Table of distance to the site's neighbours, change in volume per atom and substitution energy for cadmium-doped crystals

Here we collect 15 cadmium-doped crystals and list their distance to the site's neighbours, change in volume per atom and substitution energy. All values were calculated with MACE-MPA-0, using MACE.

| crystal | crystal structure | defect | mean distance to neighbours (Å) | change in volume (%) | substitution energy (eV) |
|---|---|---|---|---|---|
| Li3TlTe3 | Pm-3m | Cd-doped, cell of 28 atoms | 2.96 | -1.6 | -0.3 |
| CaSi2 | R-3m | Cd-doped, cell of 24 atoms | 2.99 | -0.5 | 2.0 |
| LiTlPd2 | I4/mmm | Cd-doped, cell of 32 atoms | 2.85 | -0.4 | -0.2 |
| BaIn9Ir2 | P6/mmm | Cd-doped, cell of 24 atoms | 3.19 | -0.2 | 0.1 |
| CaGe2 | CdI2 type | Cd-doped, cell of 27 atoms | 3.02 | -0.2 | 1.9 |
| MgTiIn2N4 | P-6m2 | Cd-doped, cell of 32 atoms | 2.26 | 0.5 | 1.1 |
| La2O3 | P-3m1 | Cd-doped, cell of 45 atoms | 2.70 | 0.5 | 6.1 |
| ScInCu2O4 | P2/m | Cd-doped, cell of 32 atoms | 2.34 | 1.0 | 1.2 |
| Ga6Sb2AsP3 | C2 | Cd-doped, cell of 36 atoms | 2.66 | 1.0 | 0.5 |
| AlGa3Sb4 | P-43m | Cd-doped, cell of 32 atoms | 2.83 | 1.3 | 0.4 |
| AlFe3 | Fm-3m | Cd-doped, cell of 32 atoms | 2.60 | 2.0 | 2.3 |
| BaGaCuP2 | I-4m2 | Cd-doped, cell of 25 atoms | 2.63 | 2.2 | 0.2 |
| Sc2GaN3 | P-3m1 | Cd-doped, cell of 24 atoms | 2.32 | 3.5 | 2.3 |
| AlGa3O6 | R3 | Cd-doped, cell of 40 atoms | 2.23 | 3.8 | 6.8 |
| YAlO3 | R-3c | Cd-doped, cell of 40 atoms | 2.18 | 5.6 | 7.8 |

- Of all the crystals listed, Cd-doped YAlO3 has the largest change in volume per atom (5.6 %) and Cd-doped Li3TlTe3 the smallest (-1.6 %).
- As a rule, the crystals with a larger change in volume per atom have a smaller distance to the site's neighbours, though the rule is not strict.
- A counterexample is Cd-doped BaGaCuP2, which has a larger change in volume per atom than Cd-doped MgTiIn2N4 (2.2 % against 0.5 %) and still a distance to the site's neighbours that is larger (2.63 Å against 2.26 Å).
- The mean change in volume per atom is 3.2 % for the 4 crystals that contain aluminium and 0.5 % for all the others.

The defect energies assume neutral defects and atoms exchanged with the pure elements.